Here are the surface energy, band gap, mean nearest-neighbour distance and density of states near the Fermi level I calculated for 10 films with (11-20) faces, using PBE as implemented in VASP.

```
crystal           crystal structure   film  surface energy (J/m²)  band gap (eV)  mean nearest-neighbour distance (Å)  DOS within 0.2 eV of the Fermi level (states/eV per atom)
Lu(11-20)                       hcp  8.8 Å                   1.13          0.000                               3.3394                                                        1.9
FeCo(11-20)                    R-3m  7.6 Å                   2.35          0.000                               2.4232                                                        1.2
Co2Rh(11-20)              CdI2 type  5.2 Å                   2.20          0.000                               2.4198                                                        1.2
TiBeB(11-20)                  P-6m2  6.6 Å                   3.29          0.000                               2.0015                                                        0.8
WMoSb2(11-20)                 P-6m2  5.4 Å                   0.65          0.000                               2.6091                                                        0.6
NbN(11-20)                  WC type  7.4 Å                   2.84          0.000                               2.1477                                                        0.6
Ta2Nb2CN3(11-20)               P3m1  6.0 Å                   2.80          0.000                               2.1077                                                        0.6
LiPt(11-20)                 WC type  8.3 Å                   1.50          0.000                               2.6065                                                        0.5
AlCu(11-20)                    R-3m  5.6 Å                   1.13          0.000                               2.4988                                                        0.4
Cu(11-20)                       hcp  7.7 Å                   1.53          0.000                               2.4975                                                        0.4
```

The mean nearest-neighbour distance ranges from 2.0015 Å for TiBeB(11-20) up to 3.3394 Å for Lu(11-20). The surface energy tends to move opposite to the mean nearest-neighbour distance, in the sense that crystals whose mean nearest-neighbour distance is larger mostly have a lower surface energy. Lu(11-20) and WMoSb2(11-20) go against the trend. With a mean nearest-neighbour distance of 3.3394 Å, Lu(11-20) lies above WMoSb2(11-20) at 2.6091 Å, while its surface energy is higher, at 1.13 J/m² against 0.65 J/m².